Below are the band gap and volume per atom of 12 crystals that contain bromine. These were computed, not measured. We used PBE+D3(BJ) as run in GPAW 26.7.0.

```
crystal     structure  band gap (eV)  volume per atom (Å³)
SnPbBr6            R3           1.58                34.027
InAuBr4          C2/m           0.54                29.343
Zr2Br3Cl5          P1           3.06                29.336
AlBr3            C2/m           3.55                27.179
Au5HBr4        I4/mmm           0.00                26.960
PdBr2            C2/c           0.48                26.794
SrLi4S2Br2     P4/mmm           2.63                22.666
TiBr2       CdI2 type           0.00                22.568
PtAsBr           P3m1           0.00                21.907
WAsBr          P6_3mc           0.52                19.770
Sr2CuBr2O2     I4/mmm           0.00                19.475
MoPBr          P6_3mc           0.00                18.293
```

A larger volume per atom generally went with a larger band gap. This was a tendency, not a strict rule. The tendency failed for Au5HBr4 and WAsBr. Au5HBr4 had a larger volume per atom (26.960 Å³ against 19.770 Å³). But its band gap of 0.00 eV was smaller than the 0.52 eV of WAsBr.